# Point defects in crystals that contain selenium and their distance to the site's neighbours and change in volume per atom

Listed here are 14 point defects in crystals that contain selenium together with their distance to the site's neighbours and change in volume per atom. The calculations used PET-OMat-S+D3(BJ) as implemented in UPET 0.3.1.

```
crystal,crystal structure,defect,mean distance to neighbours (Å),change in volume (%)
Mo2SeS3,C2/m,"In-doped, cell of 24 atoms",2.597,3.132
W4Se7S,P3m1,"Bi-doped, cell of 36 atoms",2.859,1.275
W4TeSe4S3,P3m1,"Bi-doped, cell of 36 atoms",2.858,1.226
ZrHfSnSe6,P3m1,"Bi-doped, cell of 36 atoms",3.009,0.599
Sb2Te2Se,R-3m,"Bi-doped, cell of 35 atoms",3.041,0.513
Zn3Te2Se,I-4m2,"Sb-doped, cell of 30 atoms",2.549,0.154
Ga2In2TeSe3,P3m1,"25% Ge, −3% biaxial strain in the (0001) plane",2.737,-0.171
GaInSe2,R3m,"Zn-doped, cell of 28 atoms",2.541,-0.639
HfSeS,P-3m1,12.5% P,2.563,-0.646
AlSbSe3,P3m1,14.3% Ti,2.578,-1.010
In2SeS,P6_3mc,"Ga-doped, cell of 32 atoms",2.533,-1.123
Ga2In2SeS3,P3m1,"Zn-doped, +1.5% biaxial strain in the (0001) plane, cell of 32 atoms",2.493,-1.264
ScSbTe2Se,R3m,14.3% P,2.547,-1.448
GaSe,P6_3mc,12.5% Fe,2.244,-3.120
```

Change in volume per atom ranges from −3.120 % for GaSe with 12.5% Fe up to 3.132 % for In-doped Mo2SeS3. Crystals with a larger distance to the site's neighbours mostly have a larger change in volume per atom as well. The trend does not hold for Bi-doped Sb2Te2Se and In-doped Mo2SeS3. Although the distance to the site's neighbours of Bi-doped Sb2Te2Se is larger (3.041 Å versus 2.597 Å), its change in volume per atom is smaller (0.513 % versus 3.132 %). Split by whether they contain gallium, the crystals differ in mean change in volume per atom: −1.298 % for those 4, 0.267 % for the others. Similar distances to the site's neighbours (2.597 Å for In-doped Mo2SeS3, 2.578 Å for AlSbSe3 with 14.3% Ti) do not bring similar changes in volume per atom here: 3.132 % against −1.010 %.